The table below lists the maximum zone-centre phonon frequency without LO shift and longitudinal speed of sound of 9 crystals of space group Pm, all calculated with MACE-MPA-0 in MACE.

| crystal | max. phonon at Γ, no LO shift (cm⁻¹) | longitudinal speed of sound (km/s) |
|---|---|---|
| CoNi2AuGe4 | 252 | 4.252 |
| Fe4CoNi4Pt | 268 | 5.388 |
| Zr3HfSi4 | 352 | 6.534 |
| CoNiRu2Si4 | 383 | 6.643 |
| NiPt3Si4 | 406 | 5.026 |
| TiTaWN3 | 503 | 6.441 |
| Ba2Sc4ZrNbO12 | 648 | 6.486 |
| HfSi2SnO8 | 853 | 7.694 |
| Si5PbN8 | 922 | 7.167 |

There is a general tendency for a higher longitudinal speed of sound to come with a higher maximum zone-centre phonon frequency without LO shift, with some exceptions. Compare NiPt3Si4 with Zr3HfSi4: the maximum zone-centre phonon frequency without LO shift is higher for NiPt3Si4 (406 cm⁻¹ against 352 cm⁻¹), while the longitudinal speed of sound is lower (5.026 km/s against 6.534 km/s). We also see an exception in TiTaWN3 compared with CoNiRu2Si4. At 503 cm⁻¹, TiTaWN3 has a higher maximum zone-centre phonon frequency without LO shift than CoNiRu2Si4 (383 cm⁻¹), but a lower longitudinal speed of sound (6.441 km/s against 6.643 km/s). For the 4 entries that contain nickel, the mean maximum zone-centre phonon frequency without LO shift comes to 327 cm⁻¹, while the remaining crystals average 656 cm⁻¹. At the top of the range, the maximum zone-centre phonon frequency without LO shift of Si5PbN8 is highest, at 922 cm⁻¹. At the bottom sits CoNi2AuGe4, with 252 cm⁻¹.